### Mean nearest-neighbour distance and density for crystals that contain niobium

The table below gives the mean nearest-neighbour distance and density of 7 crystals that contain niobium, which I calculated with PET-MAD-S 1.6 in UPET 0.3.1. The mean atomic mass column comes from the formula alone, not from the calculations.

| crystal | mean nearest-neighbour distance (Å) | density (g/cm³) | mean atomic mass (u) |
|---|---|---|---|
| KNbO3 (R3m) | 2.059 | 4.57 | 36.00 |
| TaNb3C4 (C2/m) | 2.230 | 9.32 | 63.46 |
| NaNbSe2 (P6_3/mmc) | 2.707 | 5.56 | 68.46 |
| ZrNbP (Pnma) | 2.605 | 6.94 | 71.70 |
| NbZn2 (cubic Laves) | 2.648 | 8.37 | 74.56 |
| Nb7Mo (I4/mmm) | 2.837 | 8.66 | 93.29 |
| NbPtRu2 (Heusler) | 2.693 | 13.53 | 122.53 |

I see a general tendency for mean nearest-neighbour distance and mean atomic mass to increase together. NaNbSe2 and NbZn2 go against this: NaNbSe2 has the larger mean nearest-neighbour distance of the two (2.707 Å against 2.648 Å), yet its mean atomic mass is lower (68.46 u against 74.56 u). With mean nearest-neighbour distance values of 2.707 Å and 2.693 Å, NaNbSe2 and NbPtRu2 are almost equal in this respect, yet their mean atomic mass differs clearly: 68.46 u against 122.53 u. At the top end of mean nearest-neighbour distance is Nb7Mo with 2.837 Å. At the bottom end is KNbO3 with 2.059 Å.